Calculated formation energy and volume per atom for crystals of space group Immm that contain cobalt

For 13 crystals of space group Immm that contain cobalt, the formation energy and volume per atom given here were computed at the PBE level using VASP. Of the quantities listed, the mean atomic mass is the one determined by the formula and not by the calculations.

| crystal | formation energy (eV/atom) | volume per atom (Å³) | mean atomic mass (u) |
|---|---|---|---|
| Nd4Ho8Co5Bi | -0.237 | 25.26 | 133.3 |
| Ho3In5Co6 | -0.184 | 18.51 | 101.6 |
| Er6InCo2 | -0.291 | 24.40 | 137.4 |
| Tb9CoNi4Ge8 | -0.732 | 19.84 | 104.8 |
| Ho6Co2Sn | -0.349 | 24.67 | 136.2 |
| La2SmCo11 | 0.019 | 16.25 | 76.9 |
| Tb2TmAl8Co3 | -0.449 | 17.66 | 62.8 |
| Lu6Co2Sn | -0.379 | 23.37 | 142.9 |
| Sm3Co4Sn2As2 | -0.557 | 18.89 | 97.6 |
| SmCo10Mo2 | -0.012 | 12.86 | 71.7 |
| Y3Co6Sn5 | -0.354 | 18.47 | 86.7 |
| CoNi2Ge6 | -0.166 | 15.62 | 68.0 |
| CoPt2Si6 | -0.463 | 15.06 | 68.6 |

The formation energies and volumes per atom listed here do not follow each other in any evident way.

The densities obtained with PBE are usually slightly too low, since the calculated volumes are usually slightly larger than measured.